### Oxygen-doped crystals that contain carbon compared by substitution energy, distance to the site's neighbours and change in volume per atom

We calculated the substitution energy, distance to the site's neighbours and change in volume per atom of 10 oxygen-doped crystals that contain carbon with SevenNet-0 in SevenNet 0.13.0, and the results are listed below.

```json
[
  {"crystal": "B13C2", "crystal structure": "R-3m", "defect": "O-doped, cell of 60 atoms", "substitution energy (eV)": 0.188, "mean distance to neighbours (Å)": 2.030, "change in volume (%)": 0.3},
  {"crystal": "Ta6C2N", "crystal structure": "P312", "defect": "O-doped, cell of 27 atoms", "substitution energy (eV)": -0.299, "mean distance to neighbours (Å)": 2.238, "change in volume (%)": -0.3},
  {"crystal": "Ta6AlSiC4", "crystal structure": "P-6m2", "defect": "O-doped, cell of 48 atoms", "substitution energy (eV)": -1.424, "mean distance to neighbours (Å)": 2.331, "change in volume (%)": 0.0},
  {"crystal": "Hf2CN", "crystal structure": "R-3m", "defect": "O-doped, cell of 28 atoms", "substitution energy (eV)": -2.763, "mean distance to neighbours (Å)": 2.364, "change in volume (%)": -0.3},
  {"crystal": "HfTaC2", "crystal structure": "P4/mmm", "defect": "O-doped, cell of 32 atoms", "substitution energy (eV)": -2.878, "mean distance to neighbours (Å)": 2.387, "change in volume (%)": 0.1},
  {"crystal": "Ti4CN3", "crystal structure": "R-3m", "defect": "O-doped, cell of 32 atoms", "substitution energy (eV)": -3.782, "mean distance to neighbours (Å)": 2.142, "change in volume (%)": -0.7},
  {"crystal": "Ti6C5N", "crystal structure": "C2/m", "defect": "O-doped, cell of 36 atoms", "substitution energy (eV)": -4.024, "mean distance to neighbours (Å)": 2.197, "change in volume (%)": -0.3},
  {"crystal": "HfTiC2", "crystal structure": "P4/mmm", "defect": "O-doped, cell of 32 atoms", "substitution energy (eV)": -4.433, "mean distance to neighbours (Å)": 2.323, "change in volume (%)": -0.4},
  {"crystal": "Y3SnC", "crystal structure": "Pm-3m", "defect": "O-doped, cell of 35 atoms", "substitution energy (eV)": -4.451, "mean distance to neighbours (Å)": 2.450, "change in volume (%)": -0.7},
  {"crystal": "Hf4BC3", "crystal structure": "Pm-3m", "defect": "O-doped, cell of 32 atoms", "substitution energy (eV)": -5.197, "mean distance to neighbours (Å)": 2.323, "change in volume (%)": -1.1}
]
```

If you sort the crystals by change in volume per atom, the substitution energy generally climbs along with it, if not at every single step. O-doped HfTaC2 goes against this: its change in volume per atom is larger than that of O-doped Ta6C2N (0.1 % against -0.3 %), yet its substitution energy is lower (-2.878 eV against -0.299 eV). On average, the change in volume per atom is -0.1 % for the 3 crystals that contain tantalum and -0.5 % for the rest. The defects are neutral, and their energies are given for atoms exchanged with the pure elements.